The following values are calculated, not measured: distance to the site's neighbours, maximum gap near the Fermi level and change in volume per atom for 14 point defects in crystals that contain germanium, obtained with r2SCAN+rVV10 in the unnamed plane-wave code.

| crystal | crystal structure | defect | mean distance to neighbours (Å) | max. gap near the Fermi level (eV) | change in volume (%) |
|---|---|---|---|---|---|
| BaSr2MgGe2O8 | P-3m1 | N-doped, cell of 28 atoms | 1.791 | 3.4 | 0.6 |
| GeO2 | rutile | 25% Pb | 2.096 | 1.2 | 12.2 |
| GeS2 | P4_2/nmc | Se-doped, cell of 24 atoms | 2.355 | 1.2 | 1.0 |
| MgGeAs2 | I-42d | P-doped, cell of 32 atoms | 2.405 | 0.9 | -0.1 |
| ZnGeP2 | I-42d | Se-doped, cell of 32 atoms | 2.505 | 0.9 | 1.3 |
| Ge2SeS | Pm | 12.5% As | 2.513 | 0.9 | -1.7 |
| Ge3N4 | P6_3/m | 8.33% Ni | 1.857 | 0.9 | 0.6 |
| GeBi2Te4 | R-3m | P-doped, cell of 28 atoms | 2.720 | 0.7 | -3.0 |
| Ge2SnPbSe4 | Pm | 12.5% Cl, +2.25% biaxial strain in the (001) plane | 2.914 | 0.7 | -2.0 |
| Ge4SnTe4S | R3m | 8.33% Br | 2.929 | 0.5 | -0.4 |
| Ge4TeSe2S | Pm | Sb-doped, cell of 32 atoms | 2.712 | 0.4 | -0.8 |
| Si2Ge | P-3m1 | As-doped, −1.2% biaxial strain in the (0001) plane, cell of 54 atoms | 2.445 | 0.2 | 0.3 |
| Ge2Sn4Te3Se3 | Pm | Sb-doped, cell of 24 atoms | 3.074 | 0.2 | 1.4 |
| Si3Ge11 | Cm | In-doped, cell of 28 atoms | 2.583 | 0.2 | 1.6 |

The maximum gap near the Fermi level and the distance to the site's neighbours broadly move in opposite directions. Crystals with a larger maximum gap near the Fermi level mostly have a smaller distance to the site's neighbours. An exception is P-doped GeBi2Te4: its maximum gap near the Fermi level (0.7 eV) is larger than that of As-doped Si2Ge (0.2 eV), yet its distance to the site's neighbours (2.720 Å) is larger than that of As-doped Si2Ge (2.445 Å).